Table of maximum zone-centre phonon frequency without LO shift and effective hole mass for crystals of space group R3

Below are 11 crystals of space group R3. Their maximum zone-centre phonon frequency without LO shift and effective hole mass were computed at the PBEsol level with the unnamed code. The calculations describe the crystals, but not whether they can be made. Some of these crystals have never existed outside of calculations.

| crystal | max. phonon at Γ, no LO shift (cm⁻¹) | hole mass (mₑ) |
|---|---|---|
| GeSb2O6 | 702 | 2.71 |
| ZrTiZn2O6 | 743 | 2.47 |
| MgZnSi2O6 | 770 | 2.19 |
| NaTi2BiO6 | 800 | 2.18 |
| LaAl2GaO6 | 723 | 2.07 |
| ScAl2GaO6 | 685 | 1.68 |
| Mg2GeSnS6 | 356 | 0.74 |
| LiTa2AgSe6 | 298 | 0.50 |
| Zn6Se5S | 294 | 0.29 |
| Al7As6P | 407 | 0.25 |
| Ga7As3P4 | 370 | 0.16 |

- Compare any two crystals in the table. In most cases, the one with the higher maximum zone-centre phonon frequency without LO shift also has the larger effective hole mass.
- An exception to the trend: NaTi2BiO6 has a higher maximum zone-centre phonon frequency without LO shift than GeSb2O6 (800 cm⁻¹ against 702 cm⁻¹), but a smaller effective hole mass (2.18 mₑ against 2.71 mₑ).
- We find the same kind of exception for Al7As6P and Mg2GeSnS6. Here Al7As6P has the higher maximum zone-centre phonon frequency without LO shift, 407 cm⁻¹ compared with 356 cm⁻¹. Its effective hole mass should then follow the tendency. Instead, the effective hole mass of Al7As6P is smaller, at 0.25 mₑ compared with 0.74 mₑ for Mg2GeSnS6.
- Consider only the 6 crystals that contain oxygen. Their mean maximum zone-centre phonon frequency without LO shift comes to 737 cm⁻¹. The remaining crystals give a mean of 345 cm⁻¹.
- The maximum zone-centre phonon frequency without LO shift ranges from 294 cm⁻¹ for Zn6Se5S to 800 cm⁻¹ for NaTi2BiO6. So NaTi2BiO6 has the highest value, and Zn6Se5S has the lowest.